**The degree of spin polarisation near the Fermi level, net spin moment per atom and density of states near the Fermi level of crystals that contain nickel**

Below are calculated values of the degree of spin polarisation near the Fermi level, net spin moment per atom and density of states near the Fermi level for 10 crystals that contain nickel. The method is PBEsol, and the program is FLEUR.

```
crystal             degree of spin polarisation (%)  net moment per atom (μB)  DOS within 0.2 eV of the Fermi level (states/eV per atom)
Mn2Ni4HgSi (R-3m)                                15                       1.0                                                      0.628
Mn2Ni4AuSi (R-3m)                                27                       1.0                                                      0.707
Co2NiRu (P-6m2)                                  35                       0.8                                                      1.175
MnCoNiPd (Pmm2)                                  37                       1.5                                                      0.855
Ni2PCl (P3m1)                                    47                       0.1                                                      0.917
Fe3Ni4Pt (Pmmm)                                  56                       1.4                                                      0.859
CoNi2Cu2 (R-3m)                                  63                       0.5                                                      0.961
CoNi2Cu (P3m1)                                   68                       0.7                                                      1.135
CoNi2 (CdI2 type)                                73                       1.0                                                      1.167
CoNi3 (Cu3Au type)                               80                       0.9                                                      1.497
```

The density of states near the Fermi level ranges from 0.628 states/eV per atom for Mn2Ni4HgSi to 1.497 states/eV per atom for CoNi3. Most crystals with a higher density of states near the Fermi level also have a higher degree of spin polarisation near the Fermi level. The rule is not strict. Co2NiRu and Fe3Ni4Pt go against this tendency. The density of states near the Fermi level of Co2NiRu is higher, 1.175 states/eV per atom against 0.859 states/eV per atom. Yet its degree of spin polarisation near the Fermi level is lower, 35 % against 56 %. If only the 3 crystals that contain manganese are counted, the mean density of states near the Fermi level is 0.730 states/eV per atom. The other crystals give a mean of 1.102 states/eV per atom. Compare Co2NiRu with CoNi2. Their values of density of states near the Fermi level are close, at 1.175 states/eV per atom and 1.167 states/eV per atom. Their values of degree of spin polarisation near the Fermi level are not: 35 % and 73 %.